**Computed minimum direct gap, surface energy and ionisation energy of selected films that contain antimony**

The table below lists the minimum direct gap, surface energy and ionisation energy of 15 films that contain antimony, calculated with PBE in GPAW.

| crystal | crystal structure | film | minimum direct gap (eV) | surface energy (J/m²) | ionisation energy (eV) |
|---|---|---|---|---|---|
| In3SbP2(11-20) | P3m1 | 8.7 Å | 0.933 | 0.401 | 4.93 |
| Ga3SbAs2(100) | I-4m2 | 4.2 Å | 0.970 | 0.404 | 4.90 |
| Al2SbP(010) | Cm | 10.4 Å | 0.903 | 0.609 | 5.21 |
| Al3Ga2Sb3As2(010) | Cm | 8.5 Å | 0.929 | 0.530 | 4.91 |
| AlGa2Sb3(11-20) | P3m1 | 8.8 Å | 1.002 | 0.472 | 4.66 |
| AlGaIn2Sb4(010) | Cm | 11.4 Å | 0.594 | 0.409 | 4.63 |
| AlInSbAs(11-20) | R3m | 6.5 Å | 0.329 | 0.419 | 4.93 |
| BiSb3Te5Se(010) | Cm | 4.3 Å | 1.510 | 0.144 | 5.01 |
| AlInSbP(11-20) | P3m1 | 8.5 Å | 1.283 | 0.233 | 4.87 |
| NaSbO3(10-11) | R-3 | 4.5 Å | 2.381 | 0.751 | 6.38 |
| BiSbTe2S(010) | C2/m | 8.4 Å | 1.017 | 0.178 | 4.98 |
| Al2SbAs(11-20) | R3m | 12.7 Å | 1.200 | 0.552 | 4.96 |
| K2Pb2SbP(11-20) | P3m1 | 4.4 Å | 0.938 | 0.262 | 3.54 |
| BaMg2Sb2(10-11) | P-3m1 | 14.9 Å | 0.914 | 0.635 | 4.60 |
| ZnSb(010) | Pbca | 11.7 Å | 0.705 | 0.390 | 4.34 |

Among these crystals, NaSbO3(10-11) has the highest surface energy, at 0.751 J/m², and BiSb3Te5Se(010) the lowest, at 0.144 J/m². For the crystals listed, the ionisation energy and the surface energy appear to be unrelated in any clear way. Al3Ga2Sb3As2(010) and BiSbTe2S(010) differ little in ionisation energy (4.91 eV and 4.98 eV) but clearly in surface energy (0.530 J/m² and 0.178 J/m²).